Computed maximum atomic spin moment and density of states near the Fermi level in crystals that contain oxygen

This table holds the maximum atomic spin moment and density of states near the Fermi level of 17 crystals that contain oxygen. All values were computed in GPAW 26.7.0 at the PBEsol level.

| crystal | max. spin moment of an atom (μB) | DOS within 0.2 eV of the Fermi level (states/eV per atom) |
|---|---|---|
| Ba2FeWO6 (Fm-3m) | 3.6 | 0.222 |
| VFeO3 (R32) | 3.4 | 0.893 |
| SrCaVO4 (I4mm) | 0.7 | 0.313 |
| VO2 (I4_1/amd) | 1.0 | 0.631 |
| VSeO (Cmmm) | 1.3 | 0.460 |
| Ca2FeTeO6 (Fm-3m) | 3.6 | 0.343 |
| Ti2MnCrO6 (R3) | 4.1 | 0.339 |
| MoO2 (P4_2/mnm) | 1.6 | 0.529 |
| BiFeO3 (P4mm) | 3.7 | 0.282 |
| MnMoO4 (Cmmm) | 2.3 | 0.523 |
| Y2MoN2O2 (P-6m2) | 0.7 | 0.284 |
| Sc2RuBiO6 (R3) | 0.8 | 0.456 |
| La2VCoO6 (P4/mmm) | 0.9 | 0.374 |
| TiAl2BiO6 (R32) | 0.8 | 0.323 |
| TaCrO4 (Cmmm) | 2.6 | 0.127 |
| Cr2AuBiO6 (Pmm2) | 1.9 | 0.337 |
| VBiO3 (R3m) | 1.7 | 0.617 |

No crystal here has a density of states near the Fermi level above that of VFeO3, which is 0.893 states/eV per atom, and none has one below that of TaCrO4, which is 0.127 states/eV per atom. Knowing the density of states near the Fermi level of a crystal in this set says little about its maximum atomic spin moment. A similar density of states near the Fermi level does not mean a similar maximum atomic spin moment: Ti2MnCrO6 and Cr2AuBiO6 have densities of states near the Fermi level of 0.339 states/eV per atom and 0.337 states/eV per atom but maximum atomic spin moments of 4.1 μB and 1.9 μB. Averaged over the 6 crystals that contain vanadium, the density of states near the Fermi level is 0.548 states/eV per atom. Over the rest it is 0.342 states/eV per atom.